Minimum direct gap and effective hole mass of crystals that contain scandium

Each row of the table belongs to one of 10 crystals that contain scandium and gives minimum direct gap and effective hole mass, calculated with PBE in VASP 6.6.1.

```json
[
  {"crystal": "CaSc2HfO6 (R3)", "minimum direct gap (eV)": 4.51, "hole mass (mₑ)": 2.2},
  {"crystal": "Li3ScCl4F2 (I4/mmm)", "minimum direct gap (eV)": 4.23, "hole mass (mₑ)": 2.7},
  {"crystal": "LaScO3 (I4/mcm)", "minimum direct gap (eV)": 3.32, "hole mass (mₑ)": 0.8},
  {"crystal": "LaScO3 (P2/m)", "minimum direct gap (eV)": 3.11, "hole mass (mₑ)": 1.5},
  {"crystal": "LaScO3 (cubic perovskite)", "minimum direct gap (eV)": 2.82, "hole mass (mₑ)": 0.7},
  {"crystal": "Y2ScAlO6 (Fm-3m)", "minimum direct gap (eV)": 2.58, "hole mass (mₑ)": 0.8},
  {"crystal": "LaSc2In2N5 (R3m)", "minimum direct gap (eV)": 1.29, "hole mass (mₑ)": 0.6},
  {"crystal": "Sc2AlGaN4 (P2/m)", "minimum direct gap (eV)": 1.12, "hole mass (mₑ)": 0.6},
  {"crystal": "Sc2Ga3InN6 (P3m1)", "minimum direct gap (eV)": 0.94, "hole mass (mₑ)": 0.6},
  {"crystal": "Y2Sc3Ga2N7 (Imm2)", "minimum direct gap (eV)": 0.93, "hole mass (mₑ)": 0.4}
]
```

- CaSc2HfO6 shows the largest minimum direct gap here (4.51 eV), Y2Sc3Ga2N7 the smallest (0.93 eV).
- The minimum direct gap and the effective hole mass tend to rise together: a crystal whose minimum direct gap is larger usually has a larger effective hole mass.
- Compare CaSc2HfO6 with Li3ScCl4F2: CaSc2HfO6 has the larger minimum direct gap, 4.51 eV against 4.23 eV, and still its effective hole mass (2.2 mₑ) is smaller than that of Li3ScCl4F2 (2.7 mₑ).
- The 4 crystals that contain nitrogen have a mean minimum direct gap of 1.07 eV, the others one of 3.43 eV.